# A table of surface energy, work function and density of states near the Fermi level for films with (11-20) faces

The table lists the surface energy, work function and density of states near the Fermi level of 9 films with (11-20) faces, which I calculated with PBE in VASP 6.6.1.

| crystal | crystal structure | film | surface energy (J/m²) | work function (eV) | DOS within 0.2 eV of the Fermi level (states/eV per atom) |
|---|---|---|---|---|---|
| WSiC2(11-20) | R3m | 9.3 Å | 1.92 | 4.613 | 0.40 |
| Nb3CN2(11-20) | P-6m2 | 4.5 Å | 2.77 | 3.831 | 0.85 |
| NaCuAs(11-20) | P6_3/mmc | 8.1 Å | 0.74 | 4.441 | 1.01 |
| NaTiO2(11-20) | R-3m | 7.5 Å | 1.00 | 1.923 | 0.41 |
| WC(11-20) | WC type | 5.8 Å | 3.74 | 4.650 | 0.60 |
| TaWMo(11-20) | P3m1 | 11.3 Å | 2.89 | 4.617 | 0.66 |
| CuAuSn2(11-20) | P-6m2 | 8.6 Å | 0.68 | 4.366 | 0.38 |
| NiPdBiSb(11-20) | P3m1 | 8.3 Å | 0.71 | 4.471 | 0.63 |
| PtTeS(11-20) | P3m1 | 7.7 Å | 0.80 | 5.034 | 0.66 |

At the top of the range in density of states near the Fermi level is NaCuAs(11-20) with 1.01 states/eV per atom, at the bottom CuAuSn2(11-20) with 0.38 states/eV per atom. Across these crystals, the density of states near the Fermi level shows no clear dependence on the surface energy.